## Electron affinity, band gap and ionisation energy of films with (11-20) faces

Using SIESTA and PBE+D3(BJ), the electron affinity, band gap and ionisation energy were calculated for 14 films with (11-20) faces. The results are tabulated below. Structural relaxation was carried out beforehand with PBE, and the resulting structures were used without further change.

\begin{tabular}{lrrrrr}
\hline
crystal & crystal structure & film & electron affinity (eV) & band gap (eV) & ionisation energy (eV) \\
\hline
Zn2SeS(11-20) & P3m1 & 5.9 Å & 3.4 & 2.787 & 6.1 \\
MgZnO2(11-20) & R-3m & 7.6 Å & 3.8 & 0.724 & 4.5 \\
BeCdTeSe(11-20) & P3m1 & 10.4 Å & 3.7 & 1.827 & 5.5 \\
Al3GaAs3P(11-20) & R3m & 4.0 Å & 3.5 & 1.982 & 5.5 \\
Al4C3(11-20) & R-3m & 6.7 Å & 3.2 & 1.445 & 4.6 \\
Al2Ga3As5(11-20) & R3m & 4.1 Å & 3.5 & 1.810 & 5.3 \\
In5As3P2(11-20) & R3m & 8.6 Å & 3.9 & 1.086 & 4.9 \\
LiInTe2(11-20) & P3m1 & 9.2 Å & 4.3 & 1.115 & 5.4 \\
Cd5Se2S3(11-20) & R3m & 6.4 Å & 3.9 & 1.818 & 5.7 \\
Mg2ZnCdO4(11-20) & R3m & 4.7 Å & 3.9 & 1.146 & 5.0 \\
AlGa2As2P(11-20) & P3m1 & 4.0 Å & 3.5 & 1.891 & 5.4 \\
SiSnC2(11-20) & P3m1 & 6.7 Å & 4.2 & 0.716 & 4.9 \\
SrMg2N2(11-20) & P-3m1 & 3.6 Å & 1.9 & 0.681 & 2.5 \\
AlIn4As3P2(11-20) & R3m & 6.4 Å & 4.4 & 0.657 & 5.0 \\
\hline
\end{tabular}

The band gaps range from 0.657 eV for AlIn4As3P2(11-20) to 2.787 eV for Zn2SeS(11-20). In general, the ionisation energy rises with the band gap, though not in every case.

The trend does not hold for Al4C3(11-20) and AlIn4As3P2(11-20). Although the band gap of Al4C3(11-20) is larger (1.445 eV compared with 0.657 eV), its ionisation energy of 4.6 eV is lower than the 5.0 eV of AlIn4As3P2(11-20). Averaged over the 3 crystals that contain selenium, the band gap is 2.144 eV. The remaining crystals average 1.205 eV.